# Films with (001) faces compared by minimum direct gap, surface energy and electron affinity

Here we collect calculated values of the minimum direct gap, surface energy and electron affinity for 12 films with (001) faces. Every value comes from PBE calculations run in CP2K.

<table>
<tr><th>crystal</th><th>crystal structure</th><th>film</th><th>minimum direct gap (eV)</th><th>surface energy (J/m²)</th><th>electron affinity (eV)</th></tr>
<tr><td>MgGeO3(001)</td><td>C2/m</td><td>22.9 Å</td><td>1.3</td><td>1.384</td><td>5.0</td></tr>
<tr><td>Al4GeO8(001)</td><td>C2/m</td><td>22.8 Å</td><td>1.9</td><td>1.496</td><td>4.9</td></tr>
<tr><td>ZrGeO4(001)</td><td>I4_1/a</td><td>8.0 Å</td><td>3.6</td><td>0.896</td><td>4.0</td></tr>
<tr><td>ZrSiO4(001)</td><td>I4_1/a</td><td>5.3 Å</td><td>4.0</td><td>0.886</td><td>3.5</td></tr>
<tr><td>YSc4N5(001)</td><td>I4/m</td><td>9.2 Å</td><td>0.2</td><td>1.066</td><td>3.2</td></tr>
<tr><td>GaBiO3(001)</td><td>C2/m</td><td>20.7 Å</td><td>1.8</td><td>0.280</td><td>3.2</td></tr>
<tr><td>ZrHfO4(001)</td><td>P2_1/c</td><td>8.0 Å</td><td>3.3</td><td>1.364</td><td>2.9</td></tr>
<tr><td>SrI2(001)</td><td>Pnma</td><td>4.3 Å</td><td>3.5</td><td>0.201</td><td>2.9</td></tr>
<tr><td>Ba2PbO4(001)</td><td>I4/mmm</td><td>20.1 Å</td><td>1.0</td><td>0.540</td><td>2.9</td></tr>
<tr><td>PbCO3(001)</td><td>Pnma</td><td>17.1 Å</td><td>3.1</td><td>0.288</td><td>2.7</td></tr>
<tr><td>NaTaO3(001)</td><td>Pnma</td><td>5.5 Å</td><td>3.5</td><td>0.945</td><td>2.6</td></tr>
<tr><td>ZrO2(001)</td><td>rutile</td><td>4.8 Å</td><td>2.5</td><td>1.977</td><td>2.2</td></tr>
</table>

The surface energy and the minimum direct gap show no obvious connection across these crystals. Compare MgGeO3(001) and ZrHfO4(001): their surface energies are almost equal, at 1.384 J/m² and 1.364 J/m², whereas their minimum direct gaps differ markedly, at 1.3 eV and 3.3 eV. The mean surface energy is 1.281 J/m² among the 4 crystals that contain zirconium and 0.775 J/m² among those that do not. The highest surface energy in the table belongs to ZrO2(001), at 1.977 J/m², and the lowest to SrI2(001), at 0.201 J/m².